**The maximum zone-centre phonon frequency without LO shift, minimum optical phonon frequency and mean nearest-neighbour distance of crystals of space group P4mm**

Here are the maximum zone-centre phonon frequency without LO shift, minimum optical phonon frequency and mean nearest-neighbour distance I calculated for 10 crystals of space group P4mm, using SevenNet-l3i5+D3(BJ) as implemented in SevenNet.

<table>
<tr><th>crystal</th><th>max. phonon at Γ, no LO shift (cm⁻¹)</th><th>min. optical phonon at Γ (cm⁻¹)</th><th>mean nearest-neighbour distance (Å)</th></tr>
<tr><td>ScAl2InN4</td><td>795.00</td><td>−175.1</td><td>2.005</td></tr>
<tr><td>SrCaTiSnO6</td><td>774.29</td><td>−124.7</td><td>2.096</td></tr>
<tr><td>SrTi2PbO6</td><td>758.18</td><td>38.0</td><td>2.050</td></tr>
<tr><td>SrTiSnPbO6</td><td>747.34</td><td>−107.1</td><td>2.111</td></tr>
<tr><td>LuScBr2O2</td><td>568.62</td><td>44.2</td><td>2.432</td></tr>
<tr><td>Ca2SnPbF8</td><td>441.70</td><td>−96.8</td><td>2.265</td></tr>
<tr><td>CaSnO2</td><td>428.15</td><td>143.3</td><td>2.214</td></tr>
<tr><td>SnPbO2</td><td>426.28</td><td>95.3</td><td>2.248</td></tr>
<tr><td>MgTiSe3</td><td>422.78</td><td>−47.6</td><td>2.449</td></tr>
<tr><td>AgBiO2</td><td>390.22</td><td>89.5</td><td>2.285</td></tr>
</table>

The mean nearest-neighbour distance ranges from 2.005 Å for ScAl2InN4 up to 2.449 Å for MgTiSe3. The mean nearest-neighbour distance tends to move opposite to the maximum zone-centre phonon frequency without LO shift, in the sense that crystals whose maximum zone-centre phonon frequency without LO shift is higher mostly have a smaller mean nearest-neighbour distance. An example that does not follow the pattern is LuScBr2O2, whose maximum zone-centre phonon frequency without LO shift of 568.62 cm⁻¹ exceeds the 426.28 cm⁻¹ of SnPbO2, while the mean nearest-neighbour distance of LuScBr2O2 (2.432 Å) is larger than that of SnPbO2 (2.248 Å). When you go through the phonon frequencies in the table, keep in mind that a negative number marks an imaginary mode, which means this form of the structure is not stable.